Tabulated minimum direct gap, mean nearest-neighbour distance and formation energy for crystals of three elements

Collected below are the minimum direct gap, mean nearest-neighbour distance and formation energy of 15 crystals of three elements, obtained from PBEsol calculations carried out with Quantum ESPRESSO.

| crystal | minimum direct gap (eV) | mean nearest-neighbour distance (Å) | formation energy (eV/atom) |
|---|---|---|---|
| HfTi2O6 (I4/mmm) | 1.285 | 2.10 | −3.10 |
| CdSb2O6 (P-31m) | 1.817 | 2.04 | −1.40 |
| ZrSiO4 (P2_1) | 2.390 | 1.79 | −2.99 |
| Li2BrCl (Amm2) | 4.596 | 2.56 | −1.69 |
| SrZnF4 (P4/mmm) | 4.165 | 2.28 | −2.98 |
| LiYS2 (R-3m) | 2.803 | 2.69 | −1.92 |
| CsAu3Se2 (P-3m1) | 1.839 | 2.66 | −0.39 |
| Pb4TeSe3 (C2/m) | 0.290 | 3.07 | −0.49 |
| HfPbO3 (I4/m) | 2.250 | 2.01 | −2.55 |
| AlAgS2 (R3m) | 1.726 | 2.40 | −0.72 |
| Ge4SnTe5 (R3m) | 0.428 | 2.88 | −0.13 |
| Li7TaO6 (R3) | 4.714 | 1.91 | −2.25 |
| RbAgBr2 (P-3m1) | 2.164 | 3.00 | −1.07 |
| CsAu2Br3 (Cmcm) | 1.397 | 2.79 | −0.66 |
| PbTiO3 (cubic perovskite) | 1.605 | 2.12 | −2.38 |

Crystals with a higher formation energy tend to have a larger mean nearest-neighbour distance as well. The tendency is not without exceptions. Thus CsAu3Se2 has a higher formation energy than RbAgBr2 (−0.39 eV/atom against −1.07 eV/atom), yet its mean nearest-neighbour distance is smaller: 2.66 Å compared with 3.00 Å. In the case of CdSb2O6 and SrZnF4, the trend fails as well. With −1.40 eV/atom, the formation energy of CdSb2O6 is higher than that of SrZnF4 (−2.98 eV/atom), whereas the mean nearest-neighbour distance of CdSb2O6, at 2.04 Å, is smaller than the 2.28 Å of SrZnF4.